# Calculated density of states near the Fermi level and Fermi velocity of crystals of three elements

The following table holds calculated values. It gives the density of states near the Fermi level and Fermi velocity for 8 crystals of three elements. The calculations used PBE in FLEUR. The geometries come from an earlier relaxation with PBEsol, a separate method. The formula of each crystal gives its mean atomic mass. No calculation is involved in that value.

| crystal | structure | DOS within 0.2 eV of the Fermi level (states/eV per atom) | mean Fermi velocity (×10⁵ m/s) | mean atomic mass (u) |
|---|---|---|---|---|
| MoSiN2 | R-3m | 0.32 | 5.67 | 38.01 |
| AuBiTe2 | R3m | 0.57 | 6.60 | 165.29 |
| CoCuRu | P3m1 | 1.27 | 2.89 | 74.52 |
| NbMoN2 | P4/mmm | 0.61 | 5.64 | 54.22 |
| TiWN2 | P4/mmm | 0.51 | 6.46 | 64.93 |
| Gd2TeSe | R-3m | 0.91 | 2.11 | 130.27 |
| SrZrBi2 | R-3m | 0.26 | 5.69 | 149.20 |
| Ti2ZnSn | Pmmm | 0.76 | 3.25 | 69.96 |

Where the Fermi velocity is higher, the density of states near the Fermi level is usually lower. Compare AuBiTe2 with MoSiN2. The Fermi velocity is higher for AuBiTe2 (6.60 ×10⁵ m/s against 5.67 ×10⁵ m/s). The density of states near the Fermi level is higher for AuBiTe2 (0.57 states/eV per atom against 0.32 states/eV per atom). This runs against the tendency. The Fermi velocity ranges from 2.11 ×10⁵ m/s for Gd2TeSe to 6.60 ×10⁵ m/s for AuBiTe2.